What follows is a table of 13 films that contain aluminium with their ionisation energy, mean nearest-neighbour distance and surface energy. None of the values is measured. All were calculated at the PBEsol level using VASP.

```json
[
  {"crystal": "AlGaAsN(11-20)", "crystal structure": "P3m1", "film": "5.3 Å", "ionisation energy (eV)": 5.03, "mean nearest-neighbour distance (Å)": 2.0160, "surface energy (J/m²)": 0.46},
  {"crystal": "CaAlCuSb2(11-20)", "crystal structure": "P3m1", "film": "4.4 Å", "ionisation energy (eV)": 4.57, "mean nearest-neighbour distance (Å)": 2.6599, "surface energy (J/m²)": 0.49},
  {"crystal": "ZnAlSbTe(11-20)", "crystal structure": "R3m", "film": "6.5 Å", "ionisation energy (eV)": 5.06, "mean nearest-neighbour distance (Å)": 2.6174, "surface energy (J/m²)": 0.50},
  {"crystal": "Al2GaInS6(010)", "crystal structure": "Cm", "film": "7.4 Å", "ionisation energy (eV)": 5.42, "mean nearest-neighbour distance (Å)": 2.2527, "surface energy (J/m²)": 0.55},
  {"crystal": "Al2Ga3Sb4As(010)", "crystal structure": "Cm", "film": "8.6 Å", "ionisation energy (eV)": 4.75, "mean nearest-neighbour distance (Å)": 2.5666, "surface energy (J/m²)": 0.59},
  {"crystal": "Al3Ga2AsP4(010)", "crystal structure": "Cm", "film": "3.9 Å", "ionisation energy (eV)": 5.78, "mean nearest-neighbour distance (Å)": 2.3037, "surface energy (J/m²)": 0.73},
  {"crystal": "CaAl2Si2(11-20)", "crystal structure": "P-3m1", "film": "8.3 Å", "ionisation energy (eV)": 3.91, "mean nearest-neighbour distance (Å)": 2.5671, "surface energy (J/m²)": 0.99},
  {"crystal": "AlB3As2P2(010)", "crystal structure": "Cm", "film": "8.5 Å", "ionisation energy (eV)": 5.17, "mean nearest-neighbour distance (Å)": 2.0316, "surface energy (J/m²)": 1.02},
  {"crystal": "ScAlGaN3(010)", "crystal structure": "Imm2", "film": "4.3 Å", "ionisation energy (eV)": 4.46, "mean nearest-neighbour distance (Å)": 2.0674, "surface energy (J/m²)": 1.06},
  {"crystal": "YAl2N3(110)", "crystal structure": "Cmc2_1", "film": "15.0 Å", "ionisation energy (eV)": 3.80, "mean nearest-neighbour distance (Å)": 1.9285, "surface energy (J/m²)": 1.73},
  {"crystal": "Li2AlGaO4(010)", "crystal structure": "C2/m", "film": "7.1 Å", "ionisation energy (eV)": 5.84, "mean nearest-neighbour distance (Å)": 1.8960, "surface energy (J/m²)": 1.90},
  {"crystal": "AlN(11-20)", "crystal structure": "P6_3/mmc", "film": "16.5 Å", "ionisation energy (eV)": 4.59, "mean nearest-neighbour distance (Å)": 1.8962, "surface energy (J/m²)": 2.15},
  {"crystal": "Al2O3(11-20)", "crystal structure": "R-3c", "film": "9.6 Å", "ionisation energy (eV)": 6.98, "mean nearest-neighbour distance (Å)": 1.8289, "surface energy (J/m²)": 2.16}
]
```

No crystal in the table exceeds CaAlCuSb2(11-20) in mean nearest-neighbour distance, which reaches 2.6599 Å there, and none falls below Al2O3(11-20), at 1.8289 Å. The mean nearest-neighbour distance and the surface energy tend to run against each other. Where the mean nearest-neighbour distance is larger, the surface energy is mostly lower. CaAl2Si2(11-20) does not fit this tendency: its mean nearest-neighbour distance is larger than that of AlGaAsN(11-20) (2.5671 Å against 2.0160 Å), yet its surface energy is higher (0.99 J/m² against 0.46 J/m²).